Listed below are 15 crystals of space group C2/m that contain oxygen with their volume per atom and formation energy. All values were calculated with PBE+U, using VASP.

```json
[
  {"crystal": "K2Ni3PdO6", "volume per atom (Å³)": 16.3, "formation energy (eV/atom)": -1.193},
  {"crystal": "Li3CoNi4O8", "volume per atom (Å³)": 8.7, "formation energy (eV/atom)": -1.508},
  {"crystal": "KFe2O3", "volume per atom (Å³)": 16.7, "formation energy (eV/atom)": -1.571},
  {"crystal": "Rb2Co2Sb2O7", "volume per atom (Å³)": 20.0, "formation energy (eV/atom)": -1.660},
  {"crystal": "RbLiFeO2", "volume per atom (Å³)": 15.7, "formation energy (eV/atom)": -1.666},
  {"crystal": "Li3MnNi2O6", "volume per atom (Å³)": 8.9, "formation energy (eV/atom)": -1.786},
  {"crystal": "VZn4BiO8", "volume per atom (Å³)": 12.2, "formation energy (eV/atom)": -1.794},
  {"crystal": "K2Cr2Sb2O7", "volume per atom (Å³)": 19.8, "formation energy (eV/atom)": -1.890},
  {"crystal": "Li3Mn2IrO6", "volume per atom (Å³)": 9.8, "formation energy (eV/atom)": -1.897},
  {"crystal": "Mn7InO12", "volume per atom (Å³)": 10.7, "formation energy (eV/atom)": -1.901},
  {"crystal": "V3CdNiO10", "volume per atom (Å³)": 13.2, "formation energy (eV/atom)": -1.905},
  {"crystal": "V3Cu2MoO8", "volume per atom (Å³)": 11.5, "formation energy (eV/atom)": -1.947},
  {"crystal": "BaMn2FeO6", "volume per atom (Å³)": 12.2, "formation energy (eV/atom)": -2.123},
  {"crystal": "Mg2Cr3CoO8", "volume per atom (Å³)": 10.6, "formation energy (eV/atom)": -2.431},
  {"crystal": "Rb2Nb4Cr2O13", "volume per atom (Å³)": 15.3, "formation energy (eV/atom)": -2.739}
]
```

In this set, the volume per atom does not follow the formation energy in any clear way. The formation energy hardly differs between K2Cr2Sb2O7 and Li3Mn2IrO6, -1.890 eV/atom and -1.897 eV/atom. Their volume per atom does: 19.8 Å³ and 9.8 Å³. K2Ni3PdO6 has the highest formation energy in the table, at -1.193 eV/atom, and Rb2Nb4Cr2O13 the lowest, at -2.739 eV/atom.